We compute the formation energy and band gap of 9 crystals of space group P6_3/mmc that contain lithium with PBEsol, using GPAW 26.7.0, and collect the results in the table. The column for mean atomic mass follows directly from each formula and involves no calculation of the crystal.

| crystal | formation energy (eV/atom) | band gap (eV) | mean atomic mass (u) |
|---|---|---|---|
| BaLiBi | −0.8708 | 0.404 | 117.75 |
| LiAuSe | −0.4863 | 0.000 | 94.29 |
| BaLiSb | −0.9577 | 0.532 | 88.68 |
| BaLiAs | −0.9830 | 0.751 | 73.06 |
| Li3Bi | −0.5500 | 0.361 | 57.45 |
| CaLiSn | −0.4491 | 0.000 | 55.24 |
| RbLiS | −1.1696 | 2.434 | 41.49 |
| Li2MgSb | −0.3515 | 0.000 | 39.99 |
| CaLi2 | −0.0202 | 0.000 | 17.99 |

A larger band gap tends to go with a lower formation energy in this set. Along the series BaLiAs 0.751 eV, BaLiSb 0.532 eV, BaLiBi 0.404 eV, the band gap falls at each step down the group.